The following table gives calculated values of formation energy, mean nearest-neighbour distance and density of states near the Fermi level for 9 crystals that contain molybdenum. The calculations were carried out in VASP at the r2SCAN level.

\begin{tabular}{lrrrr}
\hline
crystal & structure & formation energy (eV/atom) & mean nearest-neighbour distance (Å) & DOS within 0.2 eV of the Fermi level (states/eV per atom) \\
\hline
Na2TiMoO6 & P4/mmm & -2.499 & 2.0301 & 0.1 \\
ZrTiMoN3 & I4mm & -1.375 & 2.1224 & 0.5 \\
MoB & I4\_1/amd & -0.520 & 2.0899 & 0.3 \\
TaMoCN & P3m1 & -0.513 & 2.1932 & 0.3 \\
TiNbMoSi6 & P2 & -0.499 & 2.5338 & 0.3 \\
HfMo2Si6 & C222 & -0.410 & 2.5496 & 0.2 \\
ZrTi2MoGe4 & C2/m & -0.372 & 2.5883 & 0.5 \\
WMoSb2P2 & Cm & -0.066 & 2.4859 & 0.2 \\
NiMoGe4 & R-3m & 0.112 & 2.4697 & 0.4 \\
\hline
\end{tabular}

The mean nearest-neighbour distance and the formation energy broadly rise together: crystals whose mean nearest-neighbour distance is larger usually also have a higher formation energy. One pair that departs from this trend is HfMo2Si6 and NiMoGe4. Although the mean nearest-neighbour distance of HfMo2Si6 is larger (2.5496 Å compared with 2.4697 Å), its formation energy of −0.410 eV/atom is lower than the 0.112 eV/atom found for NiMoGe4.